# Calculated lattice parameter a and density of crystals with the half-Heusler structure that contain silicon

For 6 crystals with the half-Heusler structure that contain silicon, the table gives the lattice parameter a and density as calculated with RPBE in VASP. The column of mean atomic mass follows from the chemical formula and was not calculated.

| crystal | a (Å) | mean atomic mass (u) | density (g/cm³) |
|---|---|---|---|
| GaAgSi | 6.177 | 69 | 5.8 |
| GaAuSi | 6.153 | 98 | 8.4 |
| WMoSi | 6.011 | 103 | 9.4 |
| PtWSi | 5.960 | 136 | 12.8 |
| PdWSi | 5.928 | 106 | 10.2 |
| RuWSi | 5.848 | 104 | 10.4 |

Crystals with a larger lattice parameter a tend to have a lower density, though not without exception. The tendency does not hold for PtWSi and PdWSi. Although PtWSi has a larger lattice parameter a (5.960 Å, compared with 5.928 Å), its density is higher: 12.8 g/cm³ against 10.2 g/cm³. The lattice parameter a ranges from 5.848 Å for RuWSi to 6.177 Å for GaAgSi.